# Table of transverse speed of sound and Poisson's ratio for a set of crystals of space group Pm-3m

This table brings together the transverse speed of sound and Poisson's ratio of 15 crystals of space group Pm-3m. The numbers come from calculations with PET-OMAD-S in UPET. One column, the mean atomic mass, is simply worked out from the formula rather than calculated.

```
crystal   transverse speed of sound (km/s)  Poisson's ratio  mean atomic mass (u)
Ba4TeS3                               2.17            0.274                 96.64
CuAg3Br4                              1.23            0.415                 88.35
ZrTa3C4                               3.54            0.265                 85.26
Sr4Se3S                               2.54            0.251                 77.43
Rb3NaBr4                              1.53            0.282                 74.88
Cd3SnS4                               2.32            0.310                 73.02
Sr4TeS3                               2.65            0.243                 71.78
LaSc3As4                              2.57            0.278                 71.68
SrCa3Se4                              2.75            0.242                 65.47
Rb3AgCl4                              1.67            0.291                 63.26
Ca4TeS3                               3.28            0.233                 48.01
Y3TiN4                                4.87            0.178                 46.33
Co3NiSi8                              4.02            0.305                 38.35
Ca3ZnO4                               4.30            0.238                 31.20
Mg8Si3Ge                              4.17            0.191                 29.28
```

The highest Poisson's ratio belongs to CuAg3Br4 and the lowest Poisson's ratio to Y3TiN4, with 0.415 and 0.178 respectively. Sorting the table by Poisson's ratio shows that the transverse speed of sound mostly goes the other way, so a higher Poisson's ratio tends to go with a lower transverse speed of sound. Compare Co3NiSi8 with Sr4Se3S: the Poisson's ratio is higher for Co3NiSi8 (0.305 against 0.251), while the transverse speed of sound is higher (4.02 km/s against 2.54 km/s). A clean group trend shows up in Ca4TeS3 0.233, Sr4TeS3 0.243, Ba4TeS3 0.274. As one element moves down its group, the Poisson's ratio goes up each time. A nearly equal Poisson's ratio, 0.310 for Cd3SnS4 and 0.305 for Co3NiSi8, does not mean a similar transverse speed of sound: here it is 2.32 km/s against 4.02 km/s.